## Calculated band gap and maximum zone-centre phonon frequency without LO shift of crystals that contain chlorine

This memo collects calculated band gap and maximum zone-centre phonon frequency without LO shift for 14 crystals that contain chlorine. The calculations were run with rVV10 in the unnamed code.

```
crystal,band gap (eV),"max. phonon at Γ, no LO shift (cm⁻¹)"
CdCl2 (R-3m),3.0,222.30
YCl (P-3m1),0.0,275.73
ZrCu2Cl6 (R-3),1.5,307.54
Au2ReCl6 (R-3),0.3,318.60
TiGaCl6 (R3),0.3,323.13
MgCl2 (CdI2 type),5.1,332.71
CoCl3 (P3_212),0.9,348.05
CrCl3 (P3_212),1.8,368.52
ScPbPCl2 (P-6m2),0.7,392.62
VClO (Pmmn),0.0,588.15
Ga2NCl (P3m1),0.0,632.20
BeCl2 (Ibam),6.2,664.55
PdIClO8 (R3),0.0,1105.69
H3CCl (P2_1/c),5.1,3108.00
```

Knowing the maximum zone-centre phonon frequency without LO shift of a crystal in this table says little about its band gap.